**Crystals of space group P4/mmm that contain chromium: lattice parameter a, density of states near the Fermi level and density**

With PBEsol in GPAW 26.7.0, the lattice parameter a, density of states near the Fermi level and density were calculated for 9 crystals of space group P4/mmm that contain chromium. The table collects the results. Mean atomic masses are derived from the formulas and do not come from the calculations.

```
crystal   a (Å)  DOS within 0.2 eV of the Fermi level (states/eV per atom)  density (g/cm³)  mean atomic mass (u)
SrCrO2    3.874                                                      0.734             5.37                    43
V3Cr5     2.861                                                      0.610             7.28                    52
NbCrN2    3.022                                                      0.446             7.45                    43
ZrCrCN    3.171                                                      0.569             6.50                    42
Cr2FeRuN  3.769                                                      1.205             8.72                    55
TaCrN2    3.029                                                      0.428            11.19                    65
ZrCrN2    3.106                                                      0.352             6.78                    43
CrMoN2    2.978                                                      0.740             7.88                    44
CrFe3     2.798                                                      1.029             8.27                    55
```

As a tendency, density and mean atomic mass rise together. Entries with a higher density generally show a higher mean atomic mass. One exception is NbCrN2: its density is higher than that of V3Cr5 (7.45 g/cm³ against 7.28 g/cm³), yet its mean atomic mass is lower, at 43 u against 52 u. At the top end of the density range stands TaCrN2 with 11.19 g/cm³. The bottom end is SrCrO2 with 5.37 g/cm³.